# Calculated volume per atom, density and formation energy for crystals of space group P4mm

Calculated data: volume per atom, density and formation energy of 17 crystals of space group P4mm. Method: rev-vdW-DF2. Program: VASP 6.6.1. The column for mean atomic mass is not computed. It is taken from the chemical formula.

<table>
<tr><th>crystal</th><th>mean atomic mass (u)</th><th>volume per atom (Å³)</th><th>density (g/cm³)</th><th>formation energy (eV/atom)</th></tr>
<tr><td>Au2Rh2TeC</td><td>123.23</td><td>17.706</td><td>11.6</td><td>0.646</td></tr>
<tr><td>Sn4TeSe3</td><td>104.92</td><td>28.805</td><td>6.0</td><td>−0.414</td></tr>
<tr><td>CdCu2PbSe4</td><td>95.32</td><td>24.063</td><td>6.6</td><td>−0.057</td></tr>
<tr><td>ZnPb2O3</td><td>87.96</td><td>17.942</td><td>8.1</td><td>−1.198</td></tr>
<tr><td>Hf3Nb3CN5</td><td>74.69</td><td>11.348</td><td>10.9</td><td>−1.410</td></tr>
<tr><td>Cd2PCl</td><td>72.81</td><td>24.204</td><td>5.0</td><td>−0.345</td></tr>
<tr><td>Ni2Pd2SiGe</td><td>71.82</td><td>13.218</td><td>9.0</td><td>−0.555</td></tr>
<tr><td>CuSn3O4</td><td>60.46</td><td>16.744</td><td>6.0</td><td>−1.213</td></tr>
<tr><td>ScBiO3</td><td>60.39</td><td>14.495</td><td>6.9</td><td>−2.479</td></tr>
<tr><td>ZnCd2O3</td><td>56.37</td><td>12.924</td><td>7.2</td><td>−0.956</td></tr>
<tr><td>Cu2ZnSnS4</td><td>54.93</td><td>20.637</td><td>4.4</td><td>−0.202</td></tr>
<tr><td>CaZnSn2O4</td><td>50.86</td><td>15.245</td><td>5.5</td><td>−1.765</td></tr>
<tr><td>ZnCuSnO3</td><td>49.27</td><td>15.090</td><td>5.4</td><td>−1.032</td></tr>
<tr><td>GeSnCl2O2</td><td>49.04</td><td>16.776</td><td>4.9</td><td>−1.123</td></tr>
<tr><td>MgCu3S4</td><td>42.90</td><td>18.153</td><td>3.9</td><td>−0.322</td></tr>
<tr><td>AlSbO3</td><td>39.35</td><td>11.539</td><td>5.7</td><td>−2.267</td></tr>
<tr><td>MgGe3O4</td><td>38.27</td><td>15.084</td><td>4.2</td><td>−1.507</td></tr>
</table>

There is a tendency here. Crystals with a larger volume per atom usually have a higher formation energy. Sn4TeSe3 goes against this: its volume per atom is larger than that of Au2Rh2TeC (28.805 Å³ against 17.706 Å³), yet its formation energy is lower (−0.414 eV/atom against 0.646 eV/atom). Split the table by whether the crystals contain oxygen. The 9 that do have a mean volume per atom of 15.093 Å³. The others average 19.767 Å³. The volume per atom is almost equal for Au2Rh2TeC (17.706 Å³) and ZnPb2O3 (17.942 Å³). The formation energy is not: 0.646 eV/atom against −1.198 eV/atom. Sn4TeSe3 has the largest volume per atom in the table, 28.805 Å³. Hf3Nb3CN5 has the smallest volume per atom, 11.348 Å³.